Density and Debye temperature of crystals of four elements

For 8 crystals of four elements I calculated the density and Debye temperature with r2SCAN, using VASP 6.6.1. The results are in the table below.

| crystal | structure | density (g/cm³) | elastic Debye temperature (K) |
|---|---|---|---|
| In2AgAsTe2 | I-4m2 | 5.8 | 181.9 |
| GaIn2AsP2 | P3m1 | 4.9 | 317.2 |
| Mg2SiPbP4 | I-4 | 3.6 | 340.6 |
| AlGa3SbP3 | Amm2 | 4.2 | 394.8 |
| Ba2TiPbO6 | Fm-3m | 7.3 | 476.4 |
| Ba2YNbO6 | Fm-3m | 6.1 | 501.0 |
| Al2BAsP2 | I-4m2 | 3.1 | 560.9 |
| AlGaInN3 | P6_3mc | 5.6 | 569.8 |

The highest Debye temperature in the table belongs to AlGaInN3 (569.8 K), the lowest to In2AgAsTe2 (181.9 K). Knowing the Debye temperature of a crystal here tells you little about its density.